Calculated change in volume per atom, distance to the site's neighbours and maximum gap near the Fermi level, sulfur-doped crystals that contain nitrogen

The table lists change in volume per atom, distance to the site's neighbours and maximum gap near the Fermi level for 9 sulfur-doped crystals that contain nitrogen. We compute all values with r2SCAN in the unnamed code.

\begin{tabular}{lrrrrr}
\hline
crystal & crystal structure & defect & change in volume (\%) & mean distance to neighbours (Å) & max. gap near the Fermi level (eV) \\
\hline
Ba3SrH6Se12N2 & P-6 & S-doped, cell of 24 atoms & -0.708 & 1.65 & 0.854 \\
B3P2N & Cmc2\_1 & S-doped, cell of 48 atoms & 2.446 & 1.90 & 1.682 \\
ScAlN2 & C2/m & S-doped, cell of 48 atoms & 2.603 & 2.36 & 1.228 \\
Sc3GaN4 & R-3m & S-doped, cell of 32 atoms & 3.433 & 2.39 & 0.838 \\
Sc3Ga2InN6 & P3m1 & S-doped, cell of 48 atoms & 2.422 & 2.39 & 1.466 \\
AlGa3P2N2 & Cm & S-doped, cell of 32 atoms & 4.015 & 2.39 & 0.903 \\
Sc7AlN8 & C2/m & S-doped, cell of 32 atoms & 3.246 & 2.41 & 0.504 \\
Sc4AlN5 & I4/m & S-doped, cell of 30 atoms & 3.704 & 2.42 & 0.709 \\
Sn3N4 & P6\_3/m & S-doped, cell of 28 atoms & 4.664 & 2.48 & 0.264 \\
\hline
\end{tabular}

The maximum gap near the Fermi level spans from 0.264 eV for S-doped Sn3N4 to 1.682 eV for S-doped B3P2N. The distance to the site's neighbours and the maximum gap near the Fermi level tend to move in opposite directions: a larger distance to the site's neighbours usually comes with a smaller maximum gap near the Fermi level. S-doped Sc3Ga2InN6 and S-doped Ba3SrH6Se12N2 do not fit the tendency. With the larger distance to the site's neighbours (2.39 Å against 1.65 Å), S-doped Sc3Ga2InN6 still has the larger maximum gap near the Fermi level (1.466 eV against 0.854 eV). S-doped Sc3Ga2InN6 and S-doped Sc7AlN8 have nearly the same distance to the site's neighbours (2.39 Å and 2.41 Å), but their maximum gap near the Fermi level differs clearly: 1.466 eV against 0.504 eV.